## Calculated density, effective hole mass and mean nearest-neighbour distance of crystals that contain antimony

For 7 crystals that contain antimony, I computed the density, effective hole mass and mean nearest-neighbour distance with VASP at the PBEsol level, and the results are collected in the following table.

| crystal | structure | density (g/cm³) | hole mass (mₑ) | mean nearest-neighbour distance (Å) |
|---|---|---|---|---|
| B5Sb2AsN2 | C2 | 5.80 | 0.756 | 1.7845 |
| Ti2TlSbO6 | Amm2 | 6.85 | 0.585 | 1.9718 |
| Ca4SbPO | Amm2 | 3.38 | 0.380 | 2.5823 |
| Al5Sb2P3 | Cm | 3.31 | 0.304 | 2.4287 |
| Ca3Li3SbAsP | P-6 | 3.20 | 0.252 | 2.8271 |
| Al3SbAsP | C222_1 | 3.56 | 0.243 | 2.4504 |
| Ga5SbP4 | I-4 | 4.59 | 0.177 | 2.3812 |

Crystals with a larger mean nearest-neighbour distance mostly have a lower density. The tendency does not hold for Ti2TlSbO6 and B5Sb2AsN2. The mean nearest-neighbour distance is 1.9718 Å for Ti2TlSbO6 and 1.7845 Å for B5Sb2AsN2, so it is larger for Ti2TlSbO6, whereas the density of Ti2TlSbO6 (6.85 g/cm³) is higher than that of B5Sb2AsN2 (5.80 g/cm³). The mean nearest-neighbour distance ranges from 1.7845 Å for B5Sb2AsN2 to 2.8271 Å for Ca3Li3SbAsP.